### Computed minimum direct gap and mean nearest-neighbour distance of crystals that contain magnesium

Calculations with r2SCAN in GPAW 26.7.0 supplied the minimum direct gap and mean nearest-neighbour distance shown for the 10 crystals that contain magnesium in this table. The mean atomic mass needs no calculation of this kind, since it is fixed by the formula of each crystal. It should be kept in mind that calculations like these cannot tell whether all of the crystals are realisable, and some have never been made.

| crystal | structure | mean atomic mass (u) | minimum direct gap (eV) | mean nearest-neighbour distance (Å) |
|---|---|---|---|---|
| MgTiO3 | P4mm | 24.03 | 3.711 | 1.88 |
| MgWPb2O6 | Fm-3m | 71.85 | 3.072 | 2.11 |
| MgCd2O3 | P3m1 | 49.52 | 0.273 | 2.09 |
| Mg4TeSe3 | Pm-3m | 57.72 | 1.863 | 2.80 |
| MgCdSe2 | R-3m | 73.66 | 1.365 | 2.78 |
| CaMg2CdTe4 | Cm | 88.94 | 2.301 | 2.84 |
| MgH2 | Pbcn | 8.77 | 4.430 | 1.91 |
| Mg3Sb2 | Pn-3m | 63.29 | 0.873 | 2.86 |
| CaMg2CdSe4 | Cm | 64.62 | 2.523 | 2.62 |
| MgZn3O4 | I-42m | 35.56 | 1.850 | 1.97 |

The mean nearest-neighbour distance ranges from 1.88 Å for MgTiO3 to 2.86 Å for Mg3Sb2. The mean nearest-neighbour distance and the mean atomic mass move largely in step, and a higher mean atomic mass is found mostly among the crystals whose mean nearest-neighbour distance is larger. Not every pair follows it, however. For Mg4TeSe3 the mean nearest-neighbour distance is 2.80 Å and for MgWPb2O6 it is 2.11 Å, so Mg4TeSe3 has the larger mean nearest-neighbour distance, but its mean atomic mass of 57.72 u is lower than the 71.85 u found for MgWPb2O6.